What follows is a table of mean nearest-neighbour distance, density of states near the Fermi level, surface energy and work function for 9 films with (100) faces, all of it calculated with PBE in the unnamed code.

| crystal | crystal structure | film | mean nearest-neighbour distance (Å) | DOS within 0.2 eV of the Fermi level (states/eV per atom) | surface energy (J/m²) | work function (eV) |
|---|---|---|---|---|---|---|
| Ti2N(100) | rutile | 9.9 Å | 2.0531 | 1.06 | 2.78 | 3.294 |
| Li2Mg(100) | Cmcm | 12.2 Å | 2.8669 | 0.62 | 0.60 | 3.401 |
| Al6Co(100) | C2/m | 4.3 Å | 2.4862 | 0.67 | 1.21 | 4.259 |
| Rh5Ir(100) | C2/m | 19.9 Å | 2.6866 | 1.42 | 2.06 | 5.106 |
| MgIn3(100) | I4/mmm | 4.6 Å | 3.2004 | 0.65 | 0.50 | 3.949 |
| Nb2CN(100) | Imm2 | 4.5 Å | 2.1024 | 0.75 | 2.70 | 3.896 |
| Fe3C(100) | Pnma | 12.5 Å | 1.9656 | 0.83 | 2.98 | 4.141 |
| LaScTe(100) | P4/nmm | 8.9 Å | 3.1306 | 1.15 | 0.81 | 3.082 |
| ZrGa3(100) | I4/mmm | 10.0 Å | 2.7515 | 0.40 | 1.28 | 4.002 |

I see a general tendency for the mean nearest-neighbour distance to be smaller when the surface energy is higher. It is a tendency, not a law. The tendency does not hold for Rh5Ir(100) compared with Al6Co(100). Although the surface energy of Rh5Ir(100) is higher (2.06 J/m² against 1.21 J/m²), its mean nearest-neighbour distance, 2.6866 Å, is larger than the 2.4862 Å of Al6Co(100). If I sort the table by surface energy, Fe3C(100) comes out on top at 2.98 J/m² and MgIn3(100) at the bottom at 0.50 J/m².